The following table gives formation energy and band gap for each of 10 crystals that contain selenium, as calculated at the RPBE level in SIESTA.

| crystal | structure | formation energy (eV/atom) | band gap (eV) |
|---|---|---|---|
| Pd6BiSb3Se4 | Cm | −0.3435 | 0.0 |
| Mg4TeSe3 | R3m | −1.1541 | 1.7 |
| Mg5TeSe2S2 | R3m | −1.2099 | 1.5 |
| Cd3SnSe2S2 | P3m1 | −0.5658 | 1.0 |
| ZnBe3Se3S | R3m | −0.6805 | 2.9 |
| GaInSe2 | P4/mmm | −0.3948 | 0.0 |
| Cd3Pb3Te3SeS2 | Cm | −0.4311 | 0.4 |
| Mg2PbSe3 | P-3m1 | −1.0340 | 1.2 |
| Hg4Te3Se | P-43m | −0.3378 | 0.0 |
| Hg5TeSe2S2 | R3m | −0.2894 | 0.0 |

The 3 crystals that contain magnesium have a mean band gap of 1.5 eV, the others one of 0.6 eV. When the crystals are compared pairwise, the one with the larger band gap mostly has the lower formation energy. Against this trend, ZnBe3Se3S has a larger band gap than Mg5TeSe2S2 (2.9 eV versus 1.5 eV), and still the formation energy of ZnBe3Se3S is higher: −0.6805 eV/atom against −1.2099 eV/atom. As is usual for RPBE, the calculated band gaps are likely smaller than measured ones.